## The formation energy and Fermi velocity of crystals that contain nitrogen from calculation

Here we turn to 10 crystals that contain nitrogen. Their formation energy and Fermi velocity, as listed in the table, come from calculations with r2SCAN performed in the unnamed code.

```
crystal  structure  formation energy (eV/atom)  mean Fermi velocity (×10⁵ m/s)
CdSiN2        R-3m                       0.347                             2.2
In2SbN       P-4m2                       0.188                             4.6
AlAsPN        Pmm2                      −0.136                             6.3
TaMoN2        R-3m                      −0.554                             5.5
ZrWN          P3m1                      −0.692                             6.3
NbMoN2       P-6m2                      −0.842                             4.8
TaVN          P3m1                      −0.938                             4.7
TiCrCN         R3m                      −0.942                             3.7
ZrHf2N        Cmmm                      −1.047                             4.3
TiTaN2       P-6m2                      −1.565                             3.8
```

The formation energy ranges from −1.565 eV/atom for TiTaN2 to 0.347 eV/atom for CdSiN2. Across these crystals, Fermi velocity and formation energy appear to vary independently of one another. Averaged over the 3 crystals that contain tantalum, the formation energy is −1.019 eV/atom, whereas the others average −0.446 eV/atom.